The table below lists volume per atom and formation energy for 18 crystals that contain antimony. All values were calculated at the PBEsol level with the unnamed code.

| crystal | structure | volume per atom (Å³) | formation energy (eV/atom) |
|---|---|---|---|
| K5BaSrSb3 | I-4m2 | 41.83 | −0.599 |
| In2AuSb3 | Cm | 32.52 | 0.048 |
| Al3In5Sb6As2 | Pm | 30.74 | −0.113 |
| In3SbAs2 | Cmc2_1 | 30.20 | −0.138 |
| Ga6In6Sb9As2P | P1 | 29.67 | −0.114 |
| AlGa3In2Sb4As2 | Cm | 28.45 | −0.113 |
| AlIn3Sb3N | P3m1 | 28.03 | 0.181 |
| GaInSbP | Cm | 26.91 | −0.106 |
| Ga2InSbAs2 | P3m1 | 26.49 | −0.139 |
| ZnSnSbP | I2_12_12_1 | 26.37 | −0.053 |
| InSb | CsCl type | 25.93 | 0.091 |
| Au2SnSbP | Amm2 | 24.89 | 0.082 |
| Al2Ga4Sb3P3 | P3m1 | 24.37 | −0.175 |
| Y2AgAuSb4 | P-4m2 | 23.34 | −0.696 |
| AlBSb2 | P3m1 | 23.20 | 0.333 |
| Ga5SbAsP3 | R3m | 22.20 | −0.282 |
| FeSb2 | I4/mcm | 18.64 | 0.123 |
| Ni5AgAu7Sb3 | Amm2 | 16.13 | 0.090 |

At the upper end of the volume per atom range is K5BaSrSb3 with 41.83 Å³. At the lower end is Ni5AgAu7Sb3 with 16.13 Å³. No clear dependence of the volume per atom on the formation energy can be read from the table.